The ionisation energy, band gap and electron affinity shown here were calculated for 9 films with (110) faces with VASP at the HSE03 level. The geometries come from a prior relaxation with PBEsol.

```
crystal       crystal structure                    film  ionisation energy (eV)  band gap (eV)  electron affinity (eV)
InAs(110)                     –  9 Å, As at the surface                    5.17            1.4                    3.81
ZnSnSb2(110)              I-42d                   8.9 Å                    4.74            0.4                    4.36
GaAs(110)           zinc blende                   8.0 Å                    5.27            1.4                    3.82
HfTiO4(110)              Pmc2_1                  10.7 Å                    8.30            4.4                    3.87
CoSbO4(110)                Imma                   8.4 Å                    7.36            2.7                    4.66
Pb2TeS(110)              P4/mmm                   9.4 Å                    4.40            0.5                    3.89
MgZnO2(110)              P4/mmm                   4.2 Å                    5.40            2.5                    2.87
SnSe(110)             rock salt                  12.6 Å                    4.54            0.6                    3.94
PbTe(110)             rock salt                   9.1 Å                    4.93            1.2                    3.75
```

Band gap and electron affinity do not appear to be linked in any clear way here. No crystal in the table exceeds the electron affinity of CoSbO4(110), 4.66 eV, and none falls below that of MgZnO2(110), 2.87 eV.